# Minimum direct gaps of crystals of space group P3m1 that contain sulfur

The minimum direct gaps given here for 11 crystals of space group P3m1 that contain sulfur were obtained by calculation, using optB88-vdW as implemented in SIESTA 5.4.2. The crystal structures had been relaxed with PBE+D3(BJ) before these calculations were made. Unlike the other columns, the mean atomic mass was not calculated but taken from the formula of each crystal.

| crystal | mean atomic mass (u) | minimum direct gap (eV) |
|---|---|---|
| TiSn4Se2S8 | 62.5 | 0.27 |
| TiSnSeS3 | 57.0 | 0.36 |
| Hf5Se3S7 | 90.3 | 1.09 |
| W2Mo2Se5S3 | 87.6 | 1.17 |
| ZrSeS | 67.4 | 1.18 |
| W4Se5S3 | 102.2 | 1.19 |
| PtSnSeS3 | 81.5 | 1.21 |
| Mo4Se3S5 | 65.1 | 1.23 |
| Al8Te2Se3S3 | 50.3 | 1.34 |
| W4Se3S5 | 94.4 | 1.36 |
| W3MoSeS7 | 79.2 | 1.44 |

Of all crystals in the table, W3MoSeS7 has the largest minimum direct gap (1.44 eV) and TiSn4Se2S8 the smallest (0.27 eV). Knowing the mean atomic mass of a crystal in this set does not tell you much about its minimum direct gap.